The table below lists the work function and surface energy of 9 films with (110) faces, as calculated with PBE in VASP.

| crystal | crystal structure | film | work function (eV) | surface energy (J/m²) |
|---|---|---|---|---|
| LaC2(110) | I4/mmm | 11.2 Å | 2.389 | 0.5 |
| SrHg(110) | CsCl type | 5.7 Å | 2.741 | 0.5 |
| HfNbCN(110) | P4/mmm | 9.0 Å | 3.008 | 1.4 |
| LaMgHg2(110) | Heusler | 5.3 Å | 3.554 | 0.7 |
| AlCu(110) | P4/mmm | 8.2 Å | 4.440 | 1.1 |
| NiIrSi2(110) | Pmc2_1 | 8.7 Å | 4.580 | 1.6 |
| Fe2PdPt(110) | P4/mmm | 7.7 Å | 4.716 | 2.0 |
| CoSi(110) | CsCl type | 5.9 Å | 4.941 | 1.0 |
| MgHgS2(110) | P4/mmm | 10.9 Å | 4.973 | 0.2 |

The surface energy ranges from 0.2 J/m² for MgHgS2(110) to 2.0 J/m² for Fe2PdPt(110). For this set of crystals, knowing the surface energy gives little indication of the work function. Separating the 3 crystals that contain mercury from the others gives mean surface energy values of 0.5 J/m² and 1.3 J/m² respectively.